# Crystals of space group C222_1 and their volume per atom, formation energy and maximum atomic spin moment

For 7 crystals of space group C222_1, the table gives the volume per atom, formation energy and maximum atomic spin moment. These values come from calculations with PBE, carried out in VASP. The mean atomic mass in the table is taken from the formula rather than from the calculations.

| crystal | volume per atom (Å³) | formation energy (eV/atom) | mean atomic mass (u) | max. spin moment of an atom (μB) |
|---|---|---|---|---|
| MnAl4Sn | 17.15 | 0.10 | 47 | 3.0 |
| Na3MnInTl | 27.87 | 0.17 | 74 | 3.8 |
| VAl2Sn3 | 22.03 | 0.14 | 77 | 1.0 |
| K4FeBi2 | 41.72 | -0.06 | 90 | 3.1 |
| K4NiBi2 | 39.61 | -0.17 | 90 | 0.8 |
| K4CoBi2 | 40.59 | -0.07 | 90 | 1.9 |
| Rb4MnBi2 | 48.40 | -0.12 | 116 | 4.2 |

The formation energy spans from -0.17 eV/atom for K4NiBi2 up to 0.17 eV/atom for Na3MnInTl. If we compare the mean atomic mass with the formation energy, the one generally rises as the other falls, though not in every case. The tendency does not always hold. For Na3MnInTl the mean atomic mass is 74 u, for MnAl4Sn it is 47 u. The formation energy of Na3MnInTl is 0.17 eV/atom, which is higher than the 0.10 eV/atom of MnAl4Sn. The volumes from PBE are usually slightly larger than measured ones, and the densities therefore slightly lower.